### Computed maximum atomic spin moment, outward shift of the neighbours and maximum shift of a host atom for point defects in crystals that contain zinc

The table lists the maximum atomic spin moment, outward shift of the neighbours and maximum shift of a host atom of 11 point defects in crystals that contain zinc, calculated with PBEsol in VASP.

| crystal | crystal structure | defect | max. spin moment of an atom (μB) | mean outward shift of neighbours (Å) | max. shift of a host atom (Å) |
|---|---|---|---|---|---|
| ZnBe3O4 | I-42m | Be vacancy (site 2 of 2), +0.5% biaxial strain in the (001) plane, cell of 39 atoms | 0.238 | 0.291 | 0.30 |
| Zn3AlInO6 | R3m | Zn vacancy (site 2 of 3), cell of 32 atoms | 0.361 | 0.255 | 0.32 |
| Ba2ZnMoO6 | Fm-3m | Mo vacancy, cell of 39 atoms | 0.193 | 0.247 | 0.25 |
| MgZnO2 | C2 | Mg vacancy (site 2 of 3), cell of 35 atoms | 0.359 | 0.233 | 0.31 |
| InGaZnO4 | R3m | In vacancy, cell of 27 atoms | 0.422 | 0.207 | 0.28 |
| ZnFe5O8 | F-43m | Fe vacancy (6-fold site), cell of 27 atoms | 3.655 | 0.189 | 0.30 |
| ZnSiO3 | C2/m | Si vacancy, cell of 29 atoms | 0.821 | 0.166 | 0.61 |
| Mg3ZnO4 | R-3m | Zn vacancy, cell of 31 atoms | 0.201 | 0.078 | 0.10 |
| ZnGa2O4 | spinel | Zn-on-Ga antisite, cell of 28 atoms | 0.128 | 0.051 | 0.05 |
| MgZnSi2N4 | P2_1 | N vacancy (site 4 of 4), cell of 31 atoms | 0.137 | 0.007 | 0.14 |
| ScZnInO4 | R3m | Zn-on-In antisite, cell of 28 atoms | 0.104 | −0.032 | 0.07 |

The largest maximum atomic spin moment belongs to the Fe vacancy in ZnFe5O8 (3.655 μB), the smallest to the Zn-on-In antisite in ScZnInO4 (0.104 μB). Crystals with a larger maximum atomic spin moment tend to have a larger maximum shift of a host atom as well. The trend does not hold for the Fe vacancy in ZnFe5O8 and the Zn vacancy in Zn3AlInO6. Although the maximum atomic spin moment of the Fe vacancy in ZnFe5O8 is larger (3.655 μB versus 0.361 μB), its maximum shift of a host atom, 0.30 Å, is smaller than that of the Zn vacancy in Zn3AlInO6, 0.32 Å.